**Computed work function and density of states near the Fermi level for films that contain platinum**

Listed below are work function and density of states near the Fermi level of 7 films that contain platinum. Every value was calculated with PBE using CP2K. The crystal structures were relaxed beforehand with another method, PBEsol.

```
crystal,crystal structure,film,work function (eV),DOS within 0.2 eV of the Fermi level (states/eV per atom)
PtRh(10-10),R-3m,3.9 Å,5.2,1.915
Fe2NiPt(110),Pmmm,6.4 Å,5.0,0.810
AlPt(001),P2_13,4.9 Å,4.8,0.535
PtTe2(11-20),CdI2 type,6.1 Å,4.5,0.442
Al3Ni2Pt(010),Cmmm,6.2 Å,4.8,0.436
NiPtSi(100),I-4m2,5.8 Å,4.8,0.297
Ga3Pt2(0001),P-3m1,15.6 Å,4.3,0.209
```

- The work function is largest for PtRh(10-10) (5.2 eV) and smallest for Ga3Pt2(0001) (4.3 eV).
- In most cases, the density of states near the Fermi level is higher where the work function is larger.
- NiPtSi(100) runs against this: its work function is larger than that of PtTe2(11-20) (4.8 eV against 4.5 eV), yet its density of states near the Fermi level, 0.297 states/eV per atom, is lower than the 0.442 states/eV per atom of PtTe2(11-20).